## Results for crystals that contain iridium: density and bulk modulus

For 7 crystals that contain iridium, the density and bulk modulus were calculated with CHGNet 0.3.0, using the chgnet package, and are collected in the table below.

| crystal | structure | density (g/cm³) | bulk modulus (GPa) |
|---|---|---|---|
| Sr3CoIrO6 | R-3c | 6.6 | 89.52 |
| IrSn2 | fluorite | 10.8 | 110.92 |
| BaIrO3 | cubic perovskite | 9.2 | 169.68 |
| VIr3O6 | R3 | 11.0 | 183.43 |
| NbVIr2O8 | Immm | 8.0 | 197.93 |
| AlIr | CsCl type | 13.3 | 224.03 |
| NbIr3 | Cu3Au type | 18.3 | 261.18 |

With 261.18 GPa, the bulk modulus of NbIr3 is the highest in the table. The bulk modulus of Sr3CoIrO6, 89.52 GPa, is the lowest. As a tendency, a higher density goes with a higher bulk modulus. A few crystals may depart from it. Compare IrSn2 with NbVIr2O8: the density is higher for IrSn2 (10.8 g/cm³) than for NbVIr2O8 (8.0 g/cm³), while the bulk modulus of IrSn2 (110.92 GPa) is lower than that of NbVIr2O8 (197.93 GPa). This is an exception to the tendency.